### Calculated density and mean nearest-neighbour distance for crystals that contain tellurium

This table contains 12 crystals that contain tellurium with their density and mean nearest-neighbour distance, calculated with rVV10 in the unnamed plane-wave code.

| crystal | structure | density (g/cm³) | mean nearest-neighbour distance (Å) |
|---|---|---|---|
| CoMoTeO6 | P2_12_12 | 5.25 | 1.877 |
| Ge4TeSeO2 | Pm | 4.93 | 2.262 |
| Al4Si4Te3S | Pm | 3.32 | 2.474 |
| Ge4Sn4Te9S3 | P1 | 5.15 | 2.576 |
| Nb2Sn2TeSeS6 | P3m1 | 4.87 | 2.600 |
| InGeTe3 | R-3 | 5.76 | 2.691 |
| Cd4Te2SeS | Pmm2 | 6.27 | 2.760 |
| MoTe4Br | P-1 | 6.08 | 2.810 |
| CdSnTeSe | Pm | 6.15 | 2.903 |
| PtSn3Te8 | P-3m1 | 7.03 | 3.001 |
| InBiTe3 | R3m | 6.82 | 3.069 |
| GeSnBi4Te8 | P-1 | 6.98 | 3.109 |

Of all entries, PtSn3Te8 has the highest density, at 7.03 g/cm³, and Al4Si4Te3S the lowest, at 3.32 g/cm³. A higher density mostly goes with a larger mean nearest-neighbour distance.

The tendency does not hold for CoMoTeO6 compared with Nb2Sn2TeSeS6. Although CoMoTeO6 has the higher density (5.25 g/cm³, against 4.87 g/cm³ for Nb2Sn2TeSeS6), its mean nearest-neighbour distance of 1.877 Å is smaller than the 2.600 Å of Nb2Sn2TeSeS6. Density is almost equal for CoMoTeO6 (5.25 g/cm³) and Ge4Sn4Te9S3 (5.15 g/cm³), whereas mean nearest-neighbour distance is 1.877 Å and 2.576 Å respectively. Crystals that contain sulfur (4 entries) have a mean density of 4.90 g/cm³, the others one of 6.12 g/cm³.